Calculated volume per atom and formation energy for crystals of space group C2/m that contain sulfur

We calculate the volume per atom and formation energy of 11 crystals of space group C2/m that contain sulfur with MACE-MPA-0, running MACE 0.3.16, and collect the results in this table. The mean atomic mass column needs only the formula of each crystal, not a calculation.

```
crystal    mean atomic mass (u)  volume per atom (Å³)  formation energy (eV/atom)
CoMo2S4                    54.2                  15.3                       −0.62
NbCuS3                     50.5                  20.5                       −0.51
Sr2TaAlS6                  57.6                  21.9                       −1.36
Ge2SnS3                    60.0                  21.9                       −0.26
VWSn2S8                    60.7                  22.0                       −0.50
BiS2                       91.0                  25.8                       −0.27
K2LaLuS4                   65.0                  27.2                       −1.89
LaLuTl2S4                 106.4                  27.8                       −1.50
TlBiSeS                   131.1                  29.5                       −0.45
Pb4TeSeS2                 137.4                  30.0                       −0.51
Cs2LaLuS4                  88.5                  30.5                       −1.84
```

In most cases, a crystal whose mean atomic mass is higher also has a larger volume per atom. LaLuTl2S4 and Cs2LaLuS4 run against this tendency: LaLuTl2S4 has the higher mean atomic mass (106.4 u against 88.5 u), yet its volume per atom is smaller (27.8 Å³ against 30.5 Å³). The table's largest volume per atom belongs to Cs2LaLuS4 (30.5 Å³), its smallest to CoMo2S4 (15.3 Å³). The 3 crystals that contain lutetium have a mean volume per atom of 28.5 Å³. The others average 23.4 Å³.